# Computed maximum gap near the Fermi level, change in volume per atom and distance to the site's neighbours of bromine-doped crystals

The values in this table are maximum gap near the Fermi level, change in volume per atom and distance to the site's neighbours for 7 bromine-doped crystals, calculated in the unnamed plane-wave code at the PBEsol level.

```
crystal       crystal structure                      defect  max. gap near the Fermi level (eV)  change in volume (%)  mean distance to neighbours (Å)
BeTe                zinc blende  Br-doped, cell of 54 atoms                               1.711                 -0.42                            2.504
GeS2                      I-42d  Br-doped, cell of 48 atoms                               1.497                  2.09                            2.499
Rb3Cr2Cl9              P6_3/mmc  Br-doped, cell of 28 atoms                               1.474                  0.96                            2.563
Zn5Se2S3                    R3m  Br-doped, cell of 30 atoms                               1.215                  3.44                            2.652
CdS                    wurtzite  Br-doped, cell of 36 atoms                               1.035                  2.31                            2.843
Mg2Cd3Te3Se2                 Cm  Br-doped, cell of 30 atoms                               0.975                  0.45                            2.874
AlCuSe2                   I-42d  Br-doped, cell of 32 atoms                               0.594                  1.52                            3.147
```

If you compare maximum gaps near the Fermi level and distances to the site's neighbours, the crystals with the larger maximum gaps near the Fermi level mostly have the smaller distances to the site's neighbours. An example that does not fit is Br-doped BeTe against Br-doped GeS2: 1.711 eV against 1.497 eV in maximum gap near the Fermi level, but 2.504 Å against 2.499 Å in distance to the site's neighbours, so the distance to the site's neighbours of Br-doped BeTe is larger. The largest maximum gap near the Fermi level in the table belongs to Br-doped BeTe (1.711 eV), and the smallest to Br-doped AlCuSe2 (0.594 eV). Splitting the table helps here: the 3 crystals that contain selenium average 0.928 eV in maximum gap near the Fermi level, the others 1.429 eV.